### Comparing lattice parameter c, density of states near the Fermi level and volume per atom across crystals of space group P6/mmm

This table covers 6 crystals of space group P6/mmm. For each one it gives the lattice parameter c, density of states near the Fermi level and volume per atom. We calculated these with r2SCAN+D3(BJ)-ATM, using the unnamed code.

| crystal | c (Å) | DOS within 0.2 eV of the Fermi level (states/eV per atom) | volume per atom (Å³) |
|---|---|---|---|
| AlB2 | 3.2522 | 0.115 | 8.37 |
| SrGe2 | 4.4731 | 0.422 | 25.22 |
| SrGa2 | 4.7464 | 0.392 | 25.33 |
| SrB2 | 4.4115 | 0.447 | 13.83 |
| VB2 | 3.0037 | 0.379 | 7.69 |
| SrSi2 | 4.6662 | 0.540 | 22.34 |

There is a trend in the table. Crystals with a larger volume per atom tend to have a larger lattice parameter c. SrGe2 and SrSi2 go against this trend. The volume per atom of SrGe2 is larger (25.22 Å³ against 22.34 Å³). But its lattice parameter c is smaller (4.4731 Å against 4.6662 Å). Taking only the 3 crystals that contain boron, the mean volume per atom is 9.96 Å³. Taking all the others, it is 24.30 Å³.